Calculated formation energy and mean nearest-neighbour distance for crystals of space group C2

Calculations with PBEsol in GPAW were carried out for 10 crystals of space group C2, and the resulting formation energy and mean nearest-neighbour distance are tabulated below. Mean atomic masses are taken from the chemical formula and are not results of the calculations.

```
crystal       formation energy (eV/atom)  mean atomic mass (u)  mean nearest-neighbour distance (Å)
Ga3AuPt2                         -0.4275                   133                                2.570
Ta4As3P                          -0.7004                   122                                2.560
Al3InHg2Te8                      -0.3215                   116                                2.674
Hf2SiGe3                         -0.5522                   100                                2.684
GaAg2BTe2Se2                     -0.1170                    89                                2.316
Al2GaIn2As5                      -0.3123                    73                                2.494
Mg2Ge2SbAs2P                     -0.1913                    62                                2.448
Ti2RuSeS2                        -0.9714                    57                                2.411
Ti2FeSeS2                        -1.0099                    49                                2.418
Cu6HS2Cl                         -0.1325                    48                                1.945
```

Where the mean atomic mass is higher, the mean nearest-neighbour distance is usually larger too. Ga3AuPt2 does not follow this tendency. Compared with Hf2SiGe3, it has the higher mean atomic mass (133 u against 100 u), but the smaller mean nearest-neighbour distance (2.570 Å against 2.684 Å). A mean nearest-neighbour distance of 2.684 Å is calculated for Hf2SiGe3, the largest value in the table. The smallest, 1.945 Å, belongs to Cu6HS2Cl.